**Electron affinity, ionisation energy and mean nearest-neighbour distance computed for films that contain phosphorus**

What follows are calculated electron affinity, ionisation energy and mean nearest-neighbour distance for 10 films that contain phosphorus. I did the calculations in VASP 6.6.1 at the PBE level.

```
crystal	crystal structure	film	electron affinity (eV)	ionisation energy (eV)	mean nearest-neighbour distance (Å)
GaIn4As3P2(100)	Imm2	6.4 Å	4.5	5.0	2.57
GaInSbP(11-20)	R3m	4.3 Å	3.7	5.2	2.48
Na3PSe4(001)	P-42_1c	11.2 Å	3.9	5.5	2.52
Ga2In3AsP4(11-20)	R3m	8.2 Å	3.9	5.2	2.46
Co2PBr(11-20)	P-6m2	4.9 Å	5.2	5.2	2.19
CdSnSbP(11-20)	R3m	6.6 Å	4.9	4.9	2.59
Ga2PN(11-20)	P3m1	7.1 Å	4.3	5.4	2.02
SrZnCdP2(0001)	–	15 Å, Zn at the surface	4.5	4.9	2.71
In5AsP4(11-20)	R3m	8.5 Å	4.0	5.2	2.57
AlB2P3(11-20)	P3m1	3.4 Å	4.1	5.7	1.94
```

Where the ionisation energy is higher, the mean nearest-neighbour distance is mostly smaller. An exception I noticed is Na3PSe4(001): its ionisation energy of 5.5 eV is above the 5.2 eV of Co2PBr(11-20), but its mean nearest-neighbour distance, 2.52 Å, is larger than the 2.19 Å I get for Co2PBr(11-20).